# Crystals of two elements: density, minimum optical phonon frequency and maximum zone-centre phonon frequency without LO shift

We calculated the density, minimum optical phonon frequency and maximum zone-centre phonon frequency without LO shift of 15 crystals of two elements with PET-OMat-S, using UPET 0.3.1, and collect the values below. The mean atomic mass is not a result of the calculations. It follows directly from the formula.

| crystal | density (g/cm³) | min. optical phonon at Γ (cm⁻¹) | mean atomic mass (u) | max. phonon at Γ, no LO shift (cm⁻¹) |
|---|---|---|---|---|
| Ca3Mg (Fm-3m) | 1.687 | 115.4 | 36 | 175.49 |
| Si3Ge (P3m1) | 3.080 | 92.2 | 39 | 482.64 |
| Zr10Al7 (P-31m) | 5.233 | 24.4 | 65 | 296.32 |
| Al4Pt (Ccce) | 5.639 | -37.2 | 61 | 338.75 |
| SnSb (P6/mmm) | 6.910 | 42.0 | 120 | 111.03 |
| VMn2 (CdI2 type) | 7.617 | -56.4 | 54 | 300.85 |
| RuSe2 (Pa-3) | 7.978 | 118.8 | 86 | 267.02 |
| Fe2Ni3 (I4/mmm) | 8.383 | 154.8 | 58 | 242.96 |
| FeCo3 (P-3m1) | 8.745 | 84.4 | 58 | 271.72 |
| Nb2Mo3 (C2/m) | 9.428 | 148.9 | 95 | 242.92 |
| TiPd5 (F-43m) | 9.950 | -67.2 | 97 | 346.50 |
| Ag3Mo5 (C2/m) | 10.165 | 29.2 | 100 | 222.98 |
| NiRu11 (P-6m2) | 11.931 | 41.7 | 98 | 259.74 |
| TaNb (P4/mmm) | 12.197 | 100.9 | 137 | 165.61 |
| Hf6C5 (C2/m) | 12.452 | 135.0 | 103 | 671.73 |

Hf6C5 reaches the highest density in the table (12.452 g/cm³), while Ca3Mg has the lowest (1.687 g/cm³). Crystals with a higher density mostly have a higher mean atomic mass as well. Compare Nb2Mo3 and SnSb: the density is 9.428 g/cm³ for Nb2Mo3 and 6.910 g/cm³ for SnSb, while the mean atomic mass is 95 u and 120 u. Against the tendency, the mean atomic mass of Nb2Mo3 is lower. A volume per atom of 28.9 Å³ for SnSb, against 16.7 Å³ for Nb2Mo3, explains why SnSb is the less dense crystal even though its atoms are heavier. Another exception appears for VMn2 and Zr10Al7. The density of VMn2 is higher (7.617 g/cm³ against 5.233 g/cm³), while its mean atomic mass of 54 u is lower than the 65 u of Zr10Al7. For Zr10Al7, the heavier atoms are outweighed by the space they fill. Its volume per atom is 20.6 Å³, compared with 11.7 Å³ for VMn2, which makes Zr10Al7 the less dense of the two. Imaginary phonon frequencies appear in the table with a minus sign. A structure that has one is not stable in the form computed here.